This table gathers 11 crystals that contain oxygen and gives the maximum zone-centre phonon frequency without LO shift, elastic constant C12, elastic constant C44 and elastic constant C11 of each, as MACE-MPA-0 predicts them in MACE. Calculations like these say nothing about whether each crystal can be made, and some of the crystals are purely theoretical.

| crystal | structure | max. phonon at Γ, no LO shift (cm⁻¹) | C12 (GPa) | C44 (GPa) | C11 (GPa) |
|---|---|---|---|---|---|
| Ba2GeSnO6 | P4/mmm | 634.9 | 86 | 98.5 | 234 |
| Sr2HfMnO6 | P4/mmm | 716.1 | 75 | 85.5 | 306 |
| SnCO4 | P4/nbm | 920.0 | 112 | 85.4 | 73 |
| ScGaO3 | R32 | 628.0 | 141 | 68.3 | 305 |
| Mg4SiGeO8 | I-4 | 845.7 | 80 | 64.3 | 121 |
| Ba2CeSnO6 | P4/mmm | 651.9 | 85 | 54.2 | 199 |
| Li2NbCr3O8 | R-3m | 621.9 | 76 | 40.8 | 168 |
| Mg3Zn2CuO6 | P3m1 | 548.1 | 112 | 36.2 | 192 |
| Ta3NbO8 | P4/mmm | 576.6 | 324 | 31.7 | 383 |
| LiTi4TlO8 | F-43m | 603.4 | 100 | 26.2 | 150 |
| Pb2SO | R-3m | 265.1 | 75 | 19.9 | 84 |

Crystals with a higher elastic constant C44 mostly have a higher maximum zone-centre phonon frequency without LO shift as well. With an elastic constant C44 of 98.5 GPa, Ba2GeSnO6 outranks Mg4SiGeO8 at 64.3 GPa. Its maximum zone-centre phonon frequency without LO shift, however, comes out lower: 634.9 cm⁻¹ for Ba2GeSnO6 against 845.7 cm⁻¹ for Mg4SiGeO8. The maximum zone-centre phonon frequency without LO shift ranges from 265.1 cm⁻¹ for Pb2SO up to 920.0 cm⁻¹ for SnCO4.